## Calculated formation energy, density and volume per atom of crystals of space group Fmm2

The table below lists the formation energy, density and volume per atom of 9 crystals of space group Fmm2, calculated with PBEsol in VASP.

| crystal | formation energy (eV/atom) | density (g/cm³) | volume per atom (Å³) |
|---|---|---|---|
| Cu12Sn3Sb | -0.0064 | 9.235 | 13.940 |
| FeCoPt2B2 | -0.0668 | 13.725 | 10.618 |
| Ga3InSb2P2 | -0.1577 | 5.144 | 25.399 |
| Al2Ga2BiAs3 | -0.2251 | 5.252 | 24.787 |
| Al2Ga5InSb2P6 | -0.3052 | 4.326 | 22.716 |
| ZrTa3Si2 | -0.6392 | 11.599 | 16.470 |
| Li2VSe2 | -0.7274 | 3.700 | 19.995 |
| HfSi2SnO8 | -2.5526 | 2.869 | 23.221 |
| HfSi3O8 | -2.9784 | 2.646 | 20.437 |

The density ranges from 2.646 g/cm³ for HfSi3O8 to 13.725 g/cm³ for FeCoPt2B2. As a rule, the crystals whose density is higher are also those whose formation energy is higher. The tendency is not without exceptions. The tendency does not hold for ZrTa3Si2 and Ga3InSb2P2: with 11.599 g/cm³ the density of ZrTa3Si2 is higher than the 5.144 g/cm³ of Ga3InSb2P2, while the formation energy of ZrTa3Si2, -0.6392 eV/atom, is lower than that of Ga3InSb2P2, -0.1577 eV/atom.